For 14 crystals of space group Amm2, we calculated the volume per atom, density of states near the Fermi level and formation energy with r2SCAN, using the unnamed code. The results are given below. The column of mean atomic mass is determined by the formula, not by the calculations.

| crystal | mean atomic mass (u) | volume per atom (Å³) | DOS within 0.2 eV of the Fermi level (states/eV per atom) | formation energy (eV/atom) |
|---|---|---|---|---|
| CsNO | 54 | 20.950 | 1.4 | −0.247 |
| Y3Mg3CuAg2 | 69 | 22.743 | 0.9 | −0.072 |
| La2ZnSi | 93 | 26.702 | 0.8 | −0.582 |
| Ni5RhMo2 | 74 | 12.045 | 0.7 | −0.042 |
| Ti2Pd3WGe3 | 91 | 15.383 | 0.7 | −0.434 |
| Ta3WMo2 | 153 | 16.733 | 0.7 | −0.093 |
| Ta2Co4Si3Ge | 75 | 12.726 | 0.4 | −0.317 |
| Hf2TiNbN2 | 88 | 14.141 | 0.4 | −1.290 |
| Hf2TiTaN2 | 102 | 14.077 | 0.4 | −1.275 |
| TiWSi2Ge2 | 72 | 14.520 | 0.4 | −0.189 |
| ZrHf3CN3 | 85 | 11.947 | 0.3 | −1.759 |
| TaNbVN3 | 61 | 10.108 | 0.1 | −1.287 |
| MgCuH3F | 18 | 9.916 | 0.1 | −0.696 |
| TiWO5 | 45 | 12.907 | 0.1 | −2.624 |

Where the density of states near the Fermi level is higher, the volume per atom is usually larger too. Compared with Hf2TiNbN2, Ni5RhMo2 has a higher density of states near the Fermi level (0.7 states/eV per atom against 0.4 states/eV per atom) but a smaller volume per atom (12.045 Å³ against 14.141 Å³), contrary to the trend. The volume per atom is largest for La2ZnSi (26.702 Å³) and smallest for MgCuH3F (9.916 Å³).